Here are 15 crystals of three elements, and for each one we've got the minimum direct gap and effective electron mass, computed with r2SCAN using the unnamed plane-wave code. For the structures, we started from ones relaxed with r2SCAN+D3(BJ).

```
crystal,structure,minimum direct gap (eV),electron mass (mₑ)
Hf3SeS5,R3,1.8,0.6
Al2PN,P-6m2,1.7,0.2
ZnH6C2,P2_1/c,4.9,0.8
MgSn3O4,Pmm2,2.2,0.4
ScSiSe3,R-3,1.6,0.9
TaBr3O,C2/m,2.3,2.0
AlAuF4,Cmmm,1.2,0.8
In2SeS,P6_3mc,1.1,0.2
InAuF4,Cmmm,0.3,0.5
NbBr3O,C2/m,1.8,2.1
ScAuF4,Cmmm,1.4,0.7
B2PN,Amm2,1.4,0.5
GaAuF4,Cmmm,0.8,0.6
ZnSn3O4,Pmm2,1.9,0.5
Sn3SeS5,R3,1.7,0.4
```

Sorting by minimum direct gap doesn't put effective electron mass in any recognisable order here. Of the crystals listed, 4 contain oxygen. Their effective electron mass averages 1.2 mₑ, against 0.6 mₑ for the remaining ones. Here's a series where only one element changes down the group: AlAuF4 0.8 mₑ, GaAuF4 0.6 mₑ, InAuF4 0.5 mₑ. Effective electron mass goes down at each step.